Volume per atom and Grüneisen parameter for crystals of three elements

The volume per atom and Grüneisen parameter of 17 crystals of three elements in this table come from PET-OMAD-S calculations in UPET.

```
crystal,structure,volume per atom (Å³),Grüneisen parameter at 300 K
Cd4Te3Se,P-4m2,32.641,0.741
MgSnAs2,I-42d,27.572,0.329
Cu4I3Cl,P-43m,24.322,1.626
Sc2AlIn5,I4/mmm,21.088,2.180
InNiSb,half-Heusler,19.864,2.007
Li9Bi2Sb,Immm,17.931,1.630
Sc4CuRu3,Im-3m,15.969,1.575
Ti3AlB,Pm-3m,15.196,1.275
Ni2SiGe3,Pn-3m,14.622,1.898
Zn4SeO3,P-43m,13.944,0.599
CdPdF6,R-3,13.701,0.352
RbMgF3,cubic perovskite,13.393,1.600
Al3PN2,P3m1,13.243,0.822
ScHfN2,P4/mmm,11.181,1.584
TaNb3C4,Pm-3m,11.004,2.256
HfSiO4,I4_1/amd,10.715,0.671
TiZnO3,R-3,10.233,1.690
```

The largest Grüneisen parameter belongs to TaNb3C4 (2.256), the smallest to MgSnAs2 (0.329). The Grüneisen parameter does not follow the volume per atom in any clear way here.